Crystals with the rock-salt structure and their formation energy and lattice parameter a

Listed here are 9 crystals with the rock-salt structure with their formation energy and lattice parameter a. The values come from calculations with RPBE, run in SIESTA.

| crystal | formation energy (eV/atom) | a (Å) |
|---|---|---|
| MgO | -2.6934 | 4.32 |
| GaAs | -0.0309 | 5.49 |
| TiGe | -0.4097 | 5.27 |
| TiSi | -0.4150 | 5.14 |
| NiSi | 0.0980 | 4.79 |
| SnSe | -0.4363 | 6.18 |
| VC | -0.5013 | 4.19 |
| VN | -1.0007 | 4.15 |
| ZrC | -0.9506 | 4.73 |

The formation energy and the lattice parameter a mostly rise together in this table. Compared with SnSe, NiSi has a higher formation energy, 0.0980 eV/atom against -0.4363 eV/atom. Even so, its lattice parameter a of 4.79 Å is smaller than that of SnSe, 6.18 Å. SnSe shows the largest lattice parameter a in the table (6.18 Å), while VN shows the smallest (4.15 Å).